## Results for volume per atom, formation energy and net spin moment per atom of crystals that contain gold

For 13 crystals that contain gold, the volume per atom, formation energy and net spin moment per atom were calculated with PBE+U using VASP 6.6.1, and the values are given below.

```
crystal	volume per atom (Å³)	formation energy (eV/atom)	net moment per atom (μB)
EuNi2Au4 (C2/c)	18.1	-0.24	1.0
Mn4Ni3AuO12 (Im-3)	10.1	-1.31	0.8
Eu10Au3Ru (P6_3/mmc)	33.2	-0.30	5.3
Mn2Au2OF6 (Fd-3m)	14.0	-1.88	0.7
K2CrAuF8 (Immm)	17.0	-2.44	0.2
Na4MnAuO5 (Cmcm)	13.6	-1.56	0.4
Gd3Au7Pt4 (Pnnm)	20.7	-0.56	1.5
V2Ag3AuO6 (Pc)	13.8	-1.31	0.2
EuAuSiGe2 (Cmmm)	22.0	-0.30	1.4
Li3Cr2AuO6 (C2/m)	9.9	-1.86	0.0
Gd2AuSi3 (Fmmm)	20.4	-0.76	0.0
Eu4Cd13Au9 (P-6m2)	24.4	-0.41	1.1
EuCo9Au4 (I4/mcm)	15.1	0.07	0.6
```

For Eu10Au3Ru a volume per atom of 33.2 Å³ was obtained, the largest in the set, and for Li3Cr2AuO6 one of 9.9 Å³, the smallest. A tendency is seen for the volume per atom to rise with the net spin moment per atom: a larger net spin moment per atom mostly goes with a larger volume per atom. One exception is given by Mn4Ni3AuO12, whose net spin moment per atom (0.8 μB) is larger than that of Gd2AuSi3 (0.0 μB) while its volume per atom (10.1 Å³) is smaller than that of Gd2AuSi3 (20.4 Å³). Averaged over the 5 crystals that contain oxygen, the volume per atom is 12.3 Å³, while the remaining crystals average 21.4 Å³.